For 8 point defects in crystals that contain hafnium, the change in volume per atom, distance to the site's neighbours and density of states near the Fermi level shown below come from calculations with PBEsol, run in VASP 6.6.1.

| crystal | crystal structure | defect | change in volume (%) | mean distance to neighbours (Å) | DOS within 0.4 eV of the Fermi level (states/eV per atom) |
|---|---|---|---|---|---|
| ZrHfN2 | P4/nmm | 25% Sn | 8.1 | 2.666 | 0.274 |
| Hf3Ti2MoN6 | Pm | 8.33% Cl | 4.6 | 2.475 | 0.341 |
| Zr2HfTiN4 | P2/m | S-doped, cell of 32 atoms | 3.1 | 2.423 | 0.358 |
| HfC | I4/mmm | S-doped, +1% biaxial strain in the (001) plane, cell of 32 atoms | 1.1 | 2.448 | 0.173 |
| ZrHf2TiN4 | Cmmm | 6.25% O | 0.0 | 2.286 | 0.355 |
| Zr3Hf3Al2N2 | Amm2 | 25% Ga | −0.5 | 2.845 | 0.540 |
| HfW2 | cubic Laves | Ti-doped, cell of 24 atoms | −0.7 | 3.135 | 0.452 |
| HfNi2Si2 | I4/mmm | W-doped, cell of 45 atoms | −0.9 | 2.924 | 0.528 |

Where the change in volume per atom is larger, the density of states near the Fermi level is mostly lower. The tendency has exceptions, among them Hf3Ti2MoN6 with 8.33% Cl and S-doped HfC. Although the change in volume per atom of Hf3Ti2MoN6 with 8.33% Cl is larger, at 4.6 % against 1.1 %, its density of states near the Fermi level is higher: 0.341 states/eV per atom against 0.173 states/eV per atom. Zr3Hf3Al2N2 with 25% Ga tops the list for density of states near the Fermi level with 0.540 states/eV per atom, while S-doped HfC comes last with 0.173 states/eV per atom.